I ran vdW-DF-cx calculations in VASP for 11 crystals of three elements and collected their band gaps in the table below. The structures were relaxed beforehand with PBE+D3(BJ), not with the method used here. The mean atomic mass in the table is not a calculated result. It follows from the formula.

| crystal | band gap (eV) | mean atomic mass (u) |
|---|---|---|
| Rb5PH2 (P4/mmm) | 0.374 | 58 |
| Mo2Se3S (P2/m) | 0.640 | 77 |
| LaIBr (P-6m2) | 0.000 | 115 |
| HfSeS (P-6m2) | 0.000 | 97 |
| HfTeS2 (P2_1/m) | 0.000 | 93 |
| K5PH2 (P4/mmm) | 0.551 | 29 |
| WSeS (R3m) | 0.809 | 98 |
| WTeS (P6_3mc) | 0.491 | 114 |
| Na5PH2 (P4/mmm) | 0.448 | 18 |
| Li5PH2 (P4/mmm) | 0.634 | 8 |
| ZnS3N (C2/m) | 0.000 | 35 |

There is no clear tendency linking band gap and mean atomic mass among these entries. The band gap is almost equal for Mo2Se3S and Li5PH2, 0.640 eV against 0.634 eV, yet the mean atomic mass differs clearly, 77 u against 8 u.